### Computed formation energy and lattice parameter c for crystals of space group P2_1 that contain platinum

For 14 crystals of space group P2_1 that contain platinum, we calculated the formation energy and lattice parameter c with PBEsol in VASP 6.6.1, and the results are collected in the table below. The mean atomic mass is not a calculated quantity but follows directly from the chemical formula.

```
crystal    mean atomic mass (u)  formation energy (eV/atom)  c (Å)
Pt4Si3Ge                    117                     −0.6756   7.27
Pt2Bi3Sb                    190                     −0.3004   6.66
Pt2Bi3As                    182                     −0.2582   6.56
Pt2Bi3P                     175                     −0.2463   6.51
Pt2Sb2PCl                   117                     −0.4127   6.36
Pt2SbN3                      92                      0.4065   6.05
MnPtSiGe                     88                     −0.3453   5.10
Pt2PN3                       77                      0.0515   5.07
MgAlPt2                     110                     −0.8650   4.99
Al2CuPt                      78                     −0.6468   4.82
Al2NiPt                      77                     −0.8537   4.73
Al2CoPt                      77                     −0.7288   4.72
CoPtSi2                      78                     −0.5272   4.71
FePtSi2                      77                     −0.5412   4.65
```

Crystals with a higher mean atomic mass tend to have a larger lattice parameter c as well. For CoPtSi2 and Pt2PN3, the trend does not hold: the mean atomic mass is 78 u for CoPtSi2 and 77 u for Pt2PN3, whereas the lattice parameter c is 4.71 Å and 5.07 Å, respectively, so the lattice parameter c of CoPtSi2 is smaller. In Pt2Bi3As and Pt4Si3Ge we find one more exception: Pt2Bi3As has the higher mean atomic mass (182 u vs. 117 u), while its lattice parameter c is smaller (6.56 Å vs. 7.27 Å). A steady rise of the lattice parameter c is seen when one element is replaced by the next heavier one of its group: Pt2Bi3P 6.51 Å, Pt2Bi3As 6.56 Å, Pt2Bi3Sb 6.66 Å. Of all entries, Pt4Si3Ge has the largest lattice parameter c (7.27 Å) and FePtSi2 the smallest (4.65 Å). The 3 crystals that contain bismuth have a mean lattice parameter c of 6.58 Å, compared with 5.32 Å for the rest.